The 9 crystals that contain indium in the table are listed with their elastic constant C33, maximum zone-centre phonon frequency without LO shift and effective hole mass. These were obtained from calculations with PBEsol in VASP 6.6.1.

| crystal | structure | C33 (GPa) | max. phonon at Γ, no LO shift (cm⁻¹) | hole mass (mₑ) |
|---|---|---|---|---|
| Al2InSb3 | I-4m2 | 73 | 322.2 | 0.1 |
| LiInCd2Se4 | I-42m | 54 | 336.7 | 0.3 |
| AlGa2InAs4 | P-4m2 | 100 | 364.9 | 0.1 |
| AlGaIn4P6 | P3m1 | 148 | 431.7 | 0.2 |
| Sc4InN5 | I4/m | 377 | 548.8 | 0.4 |
| YInN2 | P-4m2 | 138 | 558.4 | 1.0 |
| LiInO2 | P4_12_12 | 108 | 622.1 | 1.2 |
| ScAlIn2O6 | R3 | 250 | 632.2 | 1.6 |
| MgIn2GeN4 | I-4 | 201 | 676.1 | 0.3 |

Crystals with a higher elastic constant C33 mostly have a higher maximum zone-centre phonon frequency without LO shift as well. Compare AlGaIn4P6 with LiInO2: the elastic constant C33 is 148 GPa and 108 GPa, so AlGaIn4P6 has the higher elastic constant C33. The maximum zone-centre phonon frequency without LO shift of AlGaIn4P6 (431.7 cm⁻¹) is nevertheless lower than that of LiInO2 (622.1 cm⁻¹).